Calculated densities of 12 crystals of space group P3m1 that contain phosphorus (PET-OMAD-S, UPET). Mean atomic masses follow from the formulas, not from the calculations.

\begin{tabular}{lrr}
\hline
crystal & mean atomic mass (u) & density (g/cm³) \\
\hline
Al2B6AsP7 & 25.66 & 3.1 \\
B3AsP2 & 28.22 & 3.8 \\
GaAlP2 & 39.66 & 3.2 \\
ScInPN & 51.19 & 4.4 \\
AlSbP2 & 52.67 & 3.5 \\
Li3Ag3AsP & 56.29 & 5.7 \\
ZnGeAsP & 60.98 & 4.8 \\
Ga3InAsP3 & 61.48 & 4.6 \\
AlIn3P4 & 61.92 & 4.3 \\
In3PN2 & 67.24 & 6.1 \\
AlIn2As2P & 72.91 & 4.8 \\
AlTlAsP & 84.31 & 5.6 \\
\hline
\end{tabular}

- Where the mean atomic mass is higher, the density is mostly higher as well.
- Compared with Li3Ag3AsP, AlIn3P4 has the higher mean atomic mass (61.92 u against 56.29 u), yet its density of 4.3 g/cm³ is lower than the 5.7 g/cm³ of Li3Ag3AsP.
- Despite heavier atoms, AlIn3P4 is less dense than Li3Ag3AsP. Each atom of AlIn3P4 takes up 24.105 Å³, each of Li3Ag3AsP 16.311 Å³, and this explains the difference.